Density of states near the Fermi level, surface energy and mean nearest-neighbour distance of films with (010) faces

For 9 films with (010) faces, the density of states near the Fermi level, surface energy and mean nearest-neighbour distance were calculated with PBEsol using VASP, and the results are collected in the table below.

| crystal | crystal structure | film | DOS within 0.2 eV of the Fermi level (states/eV per atom) | surface energy (J/m²) | mean nearest-neighbour distance (Å) |
|---|---|---|---|---|---|
| Ni2SiGe(010) | Pmn2_1 | 5.2 Å | 0.631 | 1.89 | 2.319 |
| Zr2ZnAl2Ni(010) | C2/m | 5.7 Å | 0.836 | 1.92 | 2.559 |
| YZrPt2(010) | Amm2 | 5.3 Å | 0.756 | 1.67 | 2.734 |
| TiMoP2(010) | Imm2 | 8.2 Å | 0.676 | 2.77 | 2.404 |
| RhIrO4(010) | Cmmm | 12.7 Å | 0.652 | 1.35 | 1.947 |
| TiTaO4(010) | Cmmm | 10.1 Å | 0.441 | 0.60 | 1.948 |
| FeCo(010) | Cmmm | 8.0 Å | 0.992 | 2.64 | 2.376 |
| TiSiGe(010) | Fdd2 | 6.5 Å | 0.996 | 1.96 | 2.591 |
| Hf2NiCu(010) | Amm2 | 8.1 Å | 0.984 | 2.07 | 2.558 |

Taken as a whole, the table suggests that a higher density of states near the Fermi level usually accompanies a larger mean nearest-neighbour distance. An exception is YZrPt2(010) compared with FeCo(010): although the mean nearest-neighbour distance of YZrPt2(010) is larger (2.734 Å against 2.376 Å), its density of states near the Fermi level is lower (0.756 states/eV per atom against 0.992 states/eV per atom). Of the crystals listed, TiSiGe(010) has the highest density of states near the Fermi level, at 0.996 states/eV per atom, and TiTaO4(010) the lowest density of states near the Fermi level, at 0.441 states/eV per atom.